For 17 crystals that contain palladium, the formation energy, elastic constant C44 and shear modulus were calculated with SevenNet-l3i5 using SevenNet 0.13.0, and the results are collected in the table below.

```
crystal              formation energy (eV/atom)  C44 (GPa)  shear modulus (GPa)
HfPd4Ge (P-6m2)                         −0.6208       8.94                 12.6
Zr3Cu3PdSi2 (P-62m)                     −0.6156      76.93                 49.1
Ni2Pd2SiGe (P-6)                        −0.5520      54.61                 40.4
Co3PdSi4 (R3)                           −0.5288      45.42                 50.8
PdPtGe (P-62m)                          −0.4974      21.37                 21.6
Zr3Al3Ag2Pd (P-62m)                     −0.4766      37.02                 27.7
EuAl9CoPd (P-6m2)                       −0.4416      28.68                 24.3
CoPdGe (P-62m)                          −0.3252      51.78                 36.8
Pd3Bi2Te2 (R-3m)                        −0.3047      24.08                 23.1
PdIrGe (P4/nmm)                         −0.2697       1.63                 18.0
FePdSn2 (P6/mmm)                        −0.2243      20.51                 27.2
Fe2Pd3Pt3 (P4mm)                        −0.1929      80.33                 69.3
PdIrRe6 (P-6m2)                         −0.1463      74.47                 99.4
FePd3 (Cu3Au type)                      −0.1323      86.37                 70.3
Fe3Pd (Cu3Au type)                      −0.0182      56.34                 24.8
Co3Ni2Pd (P-3m1)                         0.0087      69.72                 78.5
Ni2Pd (P-6m2)                            0.0696      56.05                 60.8
```

- Crystals with a higher shear modulus tend to have a higher elastic constant C44 as well, although the trend is not perfect.
- Co3PdSi4 and Fe3Pd go against this tendency. The shear modulus is higher for Co3PdSi4 (50.8 GPa) than for Fe3Pd (24.8 GPa), whereas the elastic constant C44 of Co3PdSi4, 45.42 GPa, is lower than that of Fe3Pd, 56.34 GPa.
- PdIrRe6 has the highest shear modulus in the table, at 99.4 GPa, whereas the lowest shear modulus belongs to HfPd4Ge, at 12.6 GPa.